Table of mean nearest-neighbour distance and surface energy: films with (100) faces that contain silicon

This table holds mean nearest-neighbour distance and surface energy of 13 films with (100) faces that contain silicon. Each value is a PET-OMat-S result from UPET.

| crystal | crystal structure | film | mean nearest-neighbour distance (Å) | surface energy (J/m²) |
|---|---|---|---|---|
| YMnSi(100) | P4/nmm | 5.8 Å | 2.5650 | 1.465 |
| WMoSi4(100) | Cmmm | 9.0 Å | 2.5459 | 2.026 |
| TiTaSi2Ge2(100) | C2 | 8.5 Å | 2.5772 | 1.603 |
| HfIrSi2(100) | Pmn2_1 | 6.1 Å | 2.5157 | 1.365 |
| ZrTiSi2(100) | Pmn2_1 | 3.7 Å | 2.5253 | 1.849 |
| SiO2(100) | I4_1/amd | 7.0 Å | 1.7071 | 1.109 |
| LaFeSi(100) | P4/nmm | 12.1 Å | 2.4769 | 1.206 |
| Ni2SiGe(100) | Pmn2_1 | 8.5 Å | 2.2969 | 1.524 |
| Si2PbC3(100) | Imm2 | 9.8 Å | 1.9165 | 1.895 |
| CoNiSi4(100) | C2/m | 18.5 Å | 2.3073 | 1.297 |
| Si2GeC(100) | Pmn2_1 | 6.9 Å | 1.9887 | 1.103 |
| SrSi2(100) | I4_1/amd | 6.6 Å | 2.5999 | 0.768 |
| TiTaSi4(100) | Pmma | 7.1 Å | 2.4880 | 1.532 |

2.5999 Å for SrSi2(100) is the largest mean nearest-neighbour distance listed. The smallest is 1.7071 Å, for SiO2(100). Sorting by surface energy does not bring out any clear order in mean nearest-neighbour distance.